Calculated volume per atom and density of 11 elemental crystals. Method PBEsol, program unnamed.

| crystal | volume per atom (Å³) | density (g/cm³) |
|---|---|---|
| W (R-3m) | 16.09 | 19.0 |
| Bi (fcc) | 30.25 | 11.5 |
| Cu (R-3m) | 11.32 | 9.3 |
| Ga (I4/mmm) | 17.73 | 6.5 |
| Ag (diamond) | 27.52 | 6.5 |
| Se (P3_221) | 24.26 | 5.4 |
| Ti (P6_3/mmc) | 18.68 | 4.3 |
| Sc (I4/mmm) | 24.39 | 3.1 |
| Sr (Pm) | 51.45 | 2.8 |
| Cs (diamond) | 148.88 | 1.5 |
| Na (I4/mmm) | 36.35 | 1.1 |

Density is highest for W (19.0 g/cm³) and lowest for Na (1.1 g/cm³). Crystals with a higher density mostly have a smaller volume per atom. For Bi the density is higher than for Ti (11.5 g/cm³, 4.3 g/cm³), but the volume per atom is larger (30.25 Å³, 18.68 Å³). The mean atomic mass explains the higher density of Bi relative to Ti: 209 u versus 48 u, enough to outweigh its larger volume per atom.